This table gives 8 crystals of space group I4/mmm with their volume per atom, density of states near the Fermi level and density, calculated in Quantum ESPRESSO with PBEsol. Mean atomic mass is taken from the formula alone.

| crystal | volume per atom (Å³) | DOS within 0.2 eV of the Fermi level (states/eV per atom) | mean atomic mass (u) | density (g/cm³) |
|---|---|---|---|---|
| Al2Cu | 14.2 | 0.364 | 39.2 | 4.6 |
| La2PtO4 | 14.6 | 0.267 | 76.7 | 8.7 |
| Al4Cu | 14.9 | 0.337 | 34.3 | 3.8 |
| CaRh2P2 | 15.3 | 0.567 | 61.6 | 6.7 |
| TaAl2 | 16.3 | 0.663 | 78.3 | 8.0 |
| Au | 17.1 | 0.284 | 197.0 | 19.1 |
| YAu2Si2 | 18.0 | 0.240 | 107.8 | 10.0 |
| BaIn4 | 29.4 | 0.275 | 119.3 | 6.7 |

The density of Au, 19.1 g/cm³, is the highest in the table. That of Al4Cu, 3.8 g/cm³, is the lowest. On the whole, density follows mean atomic mass: the higher the mean atomic mass, the higher the density, with exceptions.

Compare BaIn4 and La2PtO4. BaIn4 has a higher mean atomic mass (119.3 u vs 76.7 u), but its density is lower: 6.7 g/cm³ vs 8.7 g/cm³. Volume per atom: 29.4 Å³ for BaIn4, 14.6 Å³ for La2PtO4. Because of this, BaIn4 is less dense than La2PtO4 even though its atoms are heavier. Density averages 5.5 g/cm³ over the 3 crystals that contain aluminium and 10.2 g/cm³ over the remaining ones.